## Data for films that contain indium: minimum direct gap, electron affinity and ionisation energy

Listed here are the minimum direct gap, electron affinity and ionisation energy of 9 films that contain indium, each value calculated with revPBE in SIESTA 5.4.2. The crystal structures come from an earlier relaxation with PBEsol.

\begin{tabular}{lrrrrr}
\hline
crystal & crystal structure & film & minimum direct gap (eV) & electron affinity (eV) & ionisation energy (eV) \\
\hline
InAs(110) & zinc blende & 4.3 Å & 1.87 & 3.2 & 4.9 \\
In2AsN(11-20) & P3m1 & 3.9 Å & 1.62 & 3.2 & 4.9 \\
ScInN2(110) & P4/mmm & 9.1 Å & 0.66 & 3.3 & 3.6 \\
AlGaInAs3(010) & Cm & 4.1 Å & 1.92 & 3.3 & 5.1 \\
InSb(110) & zinc blende & 13.8 Å & 0.70 & 3.6 & 4.3 \\
ScAlInN3(11-20) & P3m1 & 6.2 Å & 0.39 & 3.7 & 4.1 \\
InCuO2(11-20) & R-3m & 5.0 Å & 0.44 & 3.9 & 4.3 \\
Al2GaIn3As3P3(010) & Cm & 18.4 Å & 1.46 & 3.9 & 5.0 \\
AgInTe2(11-20) & R3m & 8.8 Å & 0.49 & 4.1 & 4.3 \\
\hline
\end{tabular}

The minimum direct gap of AlGaInAs3(010), 1.92 eV, is the largest in the table, and that of ScAlInN3(11-20), 0.39 eV, is the smallest. Crystals with a larger minimum direct gap mostly have a higher ionisation energy as well. One deviation concerns ScInN2(110) and InCuO2(11-20): with 0.66 eV against 0.44 eV, ScInN2(110) has the larger minimum direct gap, yet its ionisation energy, 3.6 eV, is lower than the 4.3 eV of InCuO2(11-20). I split the table into the 4 crystals that contain arsenic and the others. The mean minimum direct gap is 1.72 eV for the first group and 0.54 eV for the second.